Calculated values: mean nearest-neighbour distance and work function of single layers

Listed here are 10 single layers together with their mean nearest-neighbour distance and work function. All values were obtained from LDA calculations carried out in SIESTA.

```
crystal   mean nearest-neighbour distance (Å)  work function (eV)
Ge2P2Te                                 2.423                5.09
FeS                                     2.140                4.93
CdO                                     2.187                4.19
CuBr2                                   2.524                6.34
MoSnSe4                                 2.570                5.39
Nb2CS2                                  2.316                5.71
NbCoS4                                  2.302                5.32
Zn3FeBr8                                2.564                5.07
HfTe5                                   2.888                4.85
IrO2                                    1.994                6.53
```

Knowing the mean nearest-neighbour distance of a crystal in this table gives little indication of its work function. Of the crystals listed, IrO2 has the largest work function, at 6.53 eV, and CdO has the smallest, at 4.19 eV.